We compute the electron affinity, surface energy and minimum direct gap of 12 films that contain zinc with PBEsol, using GPAW, and collect the results in the table below.

```
crystal,crystal structure,film,electron affinity (eV),surface energy (J/m²),minimum direct gap (eV)
BaZnSO(100),Cmcm,9.8 Å,2.55,0.80,2.010
MgZnO2(001),I4_1/amd,6.4 Å,3.23,0.87,2.758
TiZnO3(0001),R-3,4.6 Å,3.29,0.69,3.130
MgZnSe2(11-20),P3m1,4.1 Å,3.34,0.36,2.912
SrZnCdAs2(11-20),P3m1,8.6 Å,3.38,0.63,0.571
ZnBi(001),Pbca,4.1 Å,3.48,0.34,0.850
ZnS(11-20),wurtzite,7.6 Å,3.50,0.48,2.716
Zn2CdSeS2(100),I-4m2,4.0 Å,3.57,0.37,2.222
Zn2SeS(11-20),P3m1,7.8 Å,3.59,0.39,2.421
ZnCl2(010),Pna2_1,15.6 Å,3.95,0.34,3.424
MgZn2CdO4(11-20),P3m1,6.6 Å,4.48,0.97,1.459
ZnO(100),P4_2/mnm,8.3 Å,4.57,0.68,1.098
```

In this set, the surface energy does not follow the electron affinity in any evident way. Of all entries, ZnO(100) shows the largest electron affinity, at 4.57 eV, while BaZnSO(100) shows the smallest electron affinity, at 2.55 eV.